### Maximum gap near the Fermi level and maximum atomic spin moment of point defects in crystals that contain yttrium

Listed: maximum gap near the Fermi level and maximum atomic spin moment of 12 point defects in crystals that contain yttrium, computed with PBE in VASP 6.6.1. Relaxation of the structures was done earlier, with PBEsol, a different method.

| crystal | crystal structure | defect | max. gap near the Fermi level (eV) | max. spin moment of an atom (μB) |
|---|---|---|---|---|
| Y2TaNbO8 | C2 | far pair of N dopants, cell of 24 atoms | 2.2 | 0.5 |
| Y2SiGeO7 | Cm | Y vacancy, cell of 32 atoms | 3.9 | 0.5 |
| YNbO4 | P2_1 | Nb vacancy, cell of 23 atoms | 2.1 | 0.4 |
| LaYNb2O8 | C2 | Nb vacancy (site 2 of 2), cell of 23 atoms | 2.6 | 0.3 |
| Y2O3 | P-3m1 | H interstitial, cell of 31 atoms | 3.8 | 0.2 |
| YGaO3 | R32 | Ga vacancy, cell of 39 atoms | 3.4 | 0.2 |
| LuYF6 | P2/m | F vacancy (next to 3 F, 2 Lu and 1 Y), cell of 31 atoms | 5.1 | 0.2 |
| Y3ScO6 | P3m1 | Cl-doped, cell of 30 atoms | 3.4 | 0.1 |
| YAlIn2N4 | Pm | Cd-doped, cell of 32 atoms | 0.8 | 0.1 |
| LaYAl2O6 | R32 | Cd-doped, cell of 40 atoms | 4.5 | 0.1 |
| La5YO9 | Cm | Li interstitial, cell of 31 atoms | 3.2 | 0.1 |
| YCuO2 | R-3m | Mg-doped, cell of 28 atoms | 1.8 | 0.1 |

The F vacancy in LuYF6 has the largest maximum gap near the Fermi level in the table, at 5.1 eV. Cd-doped YAlIn2N4 has the smallest, at 0.8 eV. Knowing the maximum gap near the Fermi level of a crystal here says little about its maximum atomic spin moment.